The rows hold 6 crystals of two elements. Their width of the top valence band and band gap are calculated values, obtained with PBEsol in the unnamed plane-wave code. The mean atomic mass is not a calculated result. It follows from the formula.

```
crystal,structure,mean atomic mass (u),top valence band width (eV),band gap (eV)
LiF,zinc blende,12.97,0.80,7.7
LaBr3,ReO3 type,94.66,0.56,3.5
LaBr3,P6_3/m,94.66,0.61,3.1
Na2Te,antifluorite,57.86,0.75,2.0
MoSe2,2H-MoS2 type,84.63,1.53,0.5
SnSe,GeS type,98.84,1.88,0.2
```

The largest band gap belongs to LiF (7.7 eV), and the smallest band gap to SnSe (0.2 eV). Where the width of the top valence band is larger, the band gap is mostly smaller. LiF and LaBr3 (P6_3/m) go against this. LiF has the larger width of the top valence band (0.80 eV against 0.61 eV) but the larger band gap (7.7 eV against 3.1 eV).